For 11 crystals that contain yttrium I have put together the minimum direct gaps below. None of these numbers are measured. They come from LDA calculations run in CP2K. Before these calculations, the structures were relaxed with PBE, which is a different method from the one used for the values here. The mean atomic mass is not a result of the calculations. It follows directly from the formula.

| crystal | structure | minimum direct gap (eV) | mean atomic mass (u) |
|---|---|---|---|
| YScSi2O7 | C2 | 4.67 | 27 |
| Y2Si2O7 | C2/m | 4.62 | 31 |
| YSc6InN8 | Pmm2 | 0.22 | 37 |
| YSc6InN8 | C2/m | 0.33 | 37 |
| Y2Sc4InN7 | R3m | 0.86 | 41 |
| YSc2AlIn2N6 | Cm | 1.80 | 43 |
| YSc2In2N5 | Imm2 | 0.87 | 48 |
| Y2AlIn2N5 | Imm2 | 1.41 | 50 |
| YInN2 | P4/nmm | 0.67 | 58 |
| YZnAsO | P4/nmm | 1.18 | 61 |
| LaYBr3Cl3 | P-6 | 3.42 | 72 |

The minimum direct gap ranges from 0.22 eV for YSc6InN8 (Pmm2) up to 4.67 eV for YScSi2O7. Knowing the mean atomic mass of a crystal here tells you little about its minimum direct gap. Averaged over the 7 crystals that contain indium, the minimum direct gap is 0.88 eV. For the remaining crystals the mean is 3.47 eV.